# Minimum direct gaps for crystals of space group P4/nmm

For 8 crystals of space group P4/nmm, the minimum direct gaps were calculated with LDA in FLEUR. The values are given below. Prior to these calculations, all structures had been relaxed with PBE+D3(BJ). The column of mean atomic mass was obtained from the formula alone.

```json
[
  {"crystal": "CuBr", "minimum direct gap (eV)": 0.72, "mean atomic mass (u)": 71.72},
  {"crystal": "LaBiSe2O", "minimum direct gap (eV)": 0.80, "mean atomic mass (u)": 104.37},
  {"crystal": "AgI", "minimum direct gap (eV)": 1.00, "mean atomic mass (u)": 117.39},
  {"crystal": "CuI", "minimum direct gap (eV)": 1.34, "mean atomic mass (u)": 95.22},
  {"crystal": "MgSnO2", "minimum direct gap (eV)": 1.75, "mean atomic mass (u)": 43.75},
  {"crystal": "SrHI", "minimum direct gap (eV)": 2.98, "mean atomic mass (u)": 71.84},
  {"crystal": "CaHBr", "minimum direct gap (eV)": 3.65, "mean atomic mass (u)": 40.33},
  {"crystal": "SrHCl", "minimum direct gap (eV)": 3.73, "mean atomic mass (u)": 41.36}
]
```

The minimum direct gap of SrHCl, 3.73 eV, is the largest minimum direct gap in the table. At the other end stands CuBr with 0.72 eV. A larger minimum direct gap tends to go with a lower mean atomic mass, though not in every case.

An exception is AgI: its minimum direct gap is larger than that of CuBr (1.00 eV against 0.72 eV), yet its mean atomic mass is higher (117.39 u against 71.72 u). Mean minimum direct gap: 3.45 eV for the 3 crystals that contain hydrogen, 1.12 eV for all others.